A table of crystals that contain aluminium with their longitudinal speed of sound and mean nearest-neighbour distance

The table lists 9 crystals that contain aluminium with their longitudinal speed of sound and mean nearest-neighbour distance, calculated with optB86b-vdW in VASP.

| crystal | structure | longitudinal speed of sound (km/s) | mean nearest-neighbour distance (Å) |
|---|---|---|---|
| AlN | zinc blende | 10.59 | 1.9006 |
| ScAlN2 | P-4m2 | 8.56 | 1.9735 |
| Sc3AlN4 | P-43m | 8.08 | 2.0038 |
| Sc2AlN3 | P-3m1 | 10.04 | 2.1633 |
| AlRu2Si | P4/mmm | 6.96 | 2.5379 |
| Al2RhOs | Heusler | 6.06 | 2.5962 |
| AlSb | zinc blende | 4.65 | 2.6850 |
| AlRh7 | Fm-3m | 6.31 | 2.6859 |
| Sc4Al3Ru | Im-3m | 6.48 | 2.8725 |

The mean nearest-neighbour distance and the longitudinal speed of sound tend to move in opposite directions: a larger mean nearest-neighbour distance usually means a lower longitudinal speed of sound. The tendency does not hold for Sc4Al3Ru and Al2RhOs. Although Sc4Al3Ru has the larger mean nearest-neighbour distance, 2.8725 Å compared with 2.5962 Å, its longitudinal speed of sound of 6.48 km/s is higher than the 6.06 km/s of Al2RhOs.